**The effective electron mass, longitudinal speed of sound and Poisson's ratio of crystals of space group Pm-3m**

The following table gathers the effective electron mass, longitudinal speed of sound and Poisson's ratio of 16 crystals of space group Pm-3m. All values come from calculations with PBE, carried out in GPAW.

```
crystal   electron mass (mₑ)  longitudinal speed of sound (km/s)  Poisson's ratio
Li4BrCl3               0.435                               4.823           0.2441
Na4I3Cl                0.308                               2.949           0.2656
Ba4Se3O                0.418                               3.799           0.2472
BaSr3S4                0.432                               4.816           0.2374
K4I3Cl                 0.369                               2.702           0.2728
Ag4I3Cl                0.297                               2.804           0.3727
Ba4TeSe3               0.396                               3.516           0.2506
CaPb3Se4               0.121                               3.470           0.2596
BaPb3Te4               0.141                               2.943           0.2718
Li4Br3Cl               0.376                               4.008           0.2463
Ba3PbTe4               0.175                               3.053           0.2684
Na4Br3Cl               0.342                               3.530           0.2569
Na4Br3F                0.372                               3.609           0.2547
Na3SI                  0.285                               3.727           0.2500
SrPb3Te4               0.137                               3.040           0.2628
Na4BrF3                0.481                               4.576           0.2439
```

On the whole, crystals with a higher Poisson's ratio tend to have a lower longitudinal speed of sound, although the trend is not without exceptions. Looking closely, Li4BrCl3 and BaSr3S4 do not fit the pattern. The Poisson's ratio is 0.2441 for Li4BrCl3 and 0.2374 for BaSr3S4, while the longitudinal speed of sound is 4.823 km/s for Li4BrCl3 and 4.816 km/s for BaSr3S4, so the longitudinal speed of sound of Li4BrCl3 is higher. The longitudinal speed of sound is highest for Li4BrCl3, where it reaches 4.823 km/s, and lowest for K4I3Cl, where it comes to 2.702 km/s.